Crystals of four elements: volume per atom and band gap

Using VASP 6.6.1 with r2SCAN, we computed the volume per atom and band gap of 15 crystals of four elements. The table summarizes the results. Unlike the other columns, the mean atomic mass follows directly from the formula.

| crystal | structure | mean atomic mass (u) | volume per atom (Å³) | band gap (eV) |
|---|---|---|---|---|
| CdPbTeSe | Pmm2 | 131.5 | 37.42 | 0.74 |
| La2TlCdAg4 | P4/mmm | 128.3 | 23.56 | 0.00 |
| NbAg3Te3S | R3m | 103.9 | 31.42 | 1.13 |
| Ag3Bi2PSe6 | P-3m1 | 103.9 | 23.22 | 0.00 |
| In6AsPN4 | P3m1 | 70.9 | 18.94 | 0.00 |
| AlSbAsP | Cm | 63.7 | 24.87 | 0.00 |
| Al3NiCuPt | P4mm | 66.4 | 13.02 | 0.00 |
| In4Cu4Se5S3 | Imm2 | 75.3 | 23.27 | 0.18 |
| ZrNb3C2N2 | Pm | 52.7 | 11.59 | 0.00 |
| Si2Ge2SnC | Cm | 55.4 | 18.85 | 0.00 |
| AlGaIn8Sb10 | Cm | 111.6 | 33.92 | 0.18 |
| CoNi2PdSi8 | Cm | 42.3 | 13.47 | 0.00 |
| LiNi3Cu3Sn | Amm2 | 61.5 | 12.28 | 0.00 |
| CoNiRu2Si8 | Cm | 45.4 | 13.54 | 0.00 |
| Ba3TiSn2O9 | P4/mmm | 56.1 | 13.70 | 2.15 |

The largest volume per atom in the table belongs to CdPbTeSe (37.42 Å³), the smallest to ZrNb3C2N2 (11.59 Å³). Crystals with a larger volume per atom tend to have a higher mean atomic mass as well. Compare Si2Ge2SnC and Al3NiCuPt: Si2Ge2SnC has the larger volume per atom, 18.85 Å³ against 13.02 Å³, yet its mean atomic mass of 55.4 u is lower than the 66.4 u found for Al3NiCuPt.